Calculations with PBE in GPAW provided the ionisation energy, minimum direct gap, mean nearest-neighbour distance and electron affinity of 14 films with (001) faces, which are presented in the following table.

| crystal | crystal structure | film | ionisation energy (eV) | minimum direct gap (eV) | mean nearest-neighbour distance (Å) | electron affinity (eV) |
|---|---|---|---|---|---|---|
| BaSe(001) | rock salt | 13.3 Å | 4.239 | 1.94 | 3.28 | 2.3 |
| SrS(001) | – | 12 Å, Sr at the surface | 4.566 | 2.59 | 2.99 | 2.0 |
| SrTe2(001) | Pa-3 | 15.9 Å | 5.021 | 1.54 | 2.97 | 3.5 |
| Bi2Se3(001) | Pnma | 11.4 Å | 5.521 | 1.44 | 2.74 | 4.2 |
| HfSiO4(001) | P2_1/c | 10.0 Å | 5.850 | 3.31 | 1.80 | 2.5 |
| Si2GeN4(001) | P2_1/m | 13.6 Å | 5.874 | 1.48 | 1.74 | 4.4 |
| ZrO2(001) | I4_1/amd | 10.8 Å | 5.937 | 3.27 | 2.08 | 2.8 |
| SnS2(001) | Fd-3m | 5.3 Å | 5.938 | 1.24 | 2.49 | 4.8 |
| KF(001) | rock salt | 16.3 Å | 5.983 | 5.18 | 2.69 | 0.8 |
| ScTaO4(001) | P2/c | 10.3 Å | 6.712 | 3.31 | 1.94 | 3.4 |
| NaF(001) | rock salt | 4.7 Å | 6.787 | 5.50 | 2.34 | 1.3 |
| TiO2(001) | C2/m | 12.7 Å | 6.913 | 2.82 | 1.87 | 4.4 |
| Ge5S2O8(001) | – | 9 Å, S at the surface | 6.941 | 1.51 | 1.82 | 5.4 |
| SiGeO4(001) | P2/c | 9.3 Å | 7.437 | 3.13 | 1.74 | 4.3 |

For Si2GeN4(001) the ionisation energy is 5.874 eV, for KF(001) it is 5.983 eV, practically the same. Their mean nearest-neighbour distance, however, is 1.74 Å and 2.69 Å respectively. For most pairs of crystals in the table, the one with the higher ionisation energy has the smaller mean nearest-neighbour distance. One departure from the trend concerns NaF(001) and HfSiO4(001). With 6.787 eV against 5.850 eV, NaF(001) has the higher ionisation energy, but its mean nearest-neighbour distance (2.34 Å) is larger than that of HfSiO4(001) (1.80 Å).